## Films with (11-20) faces: calculated mean nearest-neighbour distance and band gap

Listed below are 8 films with (11-20) faces together with their mean nearest-neighbour distance and band gap. These quantities were computed at the optB88-vdW level, and SIESTA 5.4.2 was used for all calculations.

| crystal | crystal structure | film | mean nearest-neighbour distance (Å) | band gap (eV) |
|---|---|---|---|---|
| NaBiS2(11-20) | R-3m | 4.1 Å | 2.630 | 2.19 |
| CsSbF6(11-20) | R-3 | 3.8 Å | 2.093 | 4.56 |
| BaHfN2(11-20) | R3m | 9.1 Å | 2.144 | 0.39 |
| MgZnSe2(11-20) | – | 8 Å, Se at the surface | 2.489 | 2.46 |
| MgPb3(11-20) | P-6m2 | 5.3 Å | 3.203 | 0.00 |
| Mg2Zn2TeSe3(11-20) | – | 8 Å, Te at the surface | 2.517 | 2.39 |
| Si3C(11-20) | P3m1 | 5.1 Å | 2.002 | 0.00 |
| NiCu(11-20) | R-3m | 7.4 Å | 2.432 | 0.00 |

No clear relation between the band gap and the mean nearest-neighbour distance is apparent in this table.